The table listed the density of states near the Fermi level and maximum atomic spin moment of 7 films that contain vanadium, calculated with HSE06 in the unnamed code. The crystal structures had been relaxed beforehand with PBEsol.

| crystal | film | DOS within 0.2 eV of the Fermi level (states/eV per atom) | max. spin moment of an atom (μB) |
|---|---|---|---|
| Ta5V3Pd(100) | 10 Å, V at the surface | 0.7 | 2.390 |
| Nb3V2Rh5(101) | 11 Å, V at the surface | 0.5 | 2.275 |
| NbVIr2(101) | 9 Å, V at the surface | 0.5 | 2.107 |
| Ti3V10Mo2C10(11-20) | 7 Å, Mo at the surface | 0.3 | 1.112 |
| Ti8V4C3O3(110) | 7 Å, V at the surface | 0.3 | 1.801 |
| Zr2Ti3V10C10(11-20) | 7 Å, Zr at the surface | 0.2 | 0.936 |
| V4SeO7(110) | 13 Å, Se at the surface | 0.1 | 1.176 |

The largest maximum atomic spin moment was calculated for Ta5V3Pd(100), at 2.390 μB, and the smallest maximum atomic spin moment for Zr2Ti3V10C10(11-20), at 0.936 μB. The table showed a tendency for crystals of larger maximum atomic spin moment to have a higher density of states near the Fermi level. An exception was V4SeO7(110): its maximum atomic spin moment of 1.176 μB was larger than the 1.112 μB of Ti3V10Mo2C10(11-20), yet its density of states near the Fermi level, 0.1 states/eV per atom, was lower than that of Ti3V10Mo2C10(11-20), 0.3 states/eV per atom. A mean maximum atomic spin moment of 1.283 μB was found for the 3 crystals that contain titanium, compared with 1.987 μB for the remainder.